### Films that contain tin compared by mean nearest-neighbour distance and surface energy

For 11 films that contain tin we calculated the mean nearest-neighbour distance and surface energy with rigid-ion Morse, using LAMMPS. The results are collected in the table below.

```
crystal	crystal structure	film	mean nearest-neighbour distance (Å)	surface energy (J/m²)
Ca2SnO4(100)	Pbam	11.5 Å	2.12	1.7
SrSnO3(001)	Pnma	8.6 Å	2.10	1.7
CaSnO3(0001)	R-3	10.2 Å	2.08	1.0
SnO2(001)	Fd-3m	8.9 Å	2.02	1.3
ZnSnO3(001)	C2/m	12.0 Å	1.96	1.1
Zn2SnO4(010)	Pbam	14.6 Å	1.96	0.9
ZnSn2O5(001)	Cmcm	5.1 Å	1.94	2.0
Li2SnO3(100)	Cmc2_1	5.0 Å	1.90	0.7
GeSnO4(010)	P2_1/c	9.4 Å	1.85	2.1
SiGeSn2O8(010)	Cmm2	9.6 Å	1.83	1.8
SnSiO4(010)	P2_1/c	6.8 Å	1.72	1.6
```

The surface energy and the mean nearest-neighbour distance of these crystals do not follow each other in any clear way. The mean nearest-neighbour distance spans a range from 1.72 Å for SnSiO4(010) up to 2.12 Å for Ca2SnO4(100).